Table of mean nearest-neighbour distance and density for crystals of three elements

The mean nearest-neighbour distance and density shown for these 13 crystals of three elements come from PBEsol calculations run in CP2K.

```
crystal    structure  mean nearest-neighbour distance (Å)  density (g/cm³)
Sn5PbTe6        C2/m                                 3.18              6.6
BaZrS3      P6_3/mmc                                 2.73              4.3
HfTiGe2       P2_1/m                                 2.63              9.0
AlIn4As5         R3m                                 2.60              5.1
GaIn5As6          Cm                                 2.58              5.4
Ti4Co7Ge6      Im-3m                                 2.45              7.9
Ga3SbP2        I-4m2                                 2.44              4.7
BaBiO3        P2_1/c                                 2.30              7.7
Ge6SnC            Cm                                 2.29              5.4
Y2Sc3N5         C2/m                                 2.26              5.1
Lu3YO6            Pm                                 2.21              9.3
SrNbO3          Pnma                                 2.16              5.8
B3Sb2N5          R3m                                 1.74              5.9
```

The largest mean nearest-neighbour distance is found for Sn5PbTe6 and the smallest for B3Sb2N5, with 3.18 Å and 1.74 Å. Across these crystals, the density gives no clear guide to the mean nearest-neighbour distance.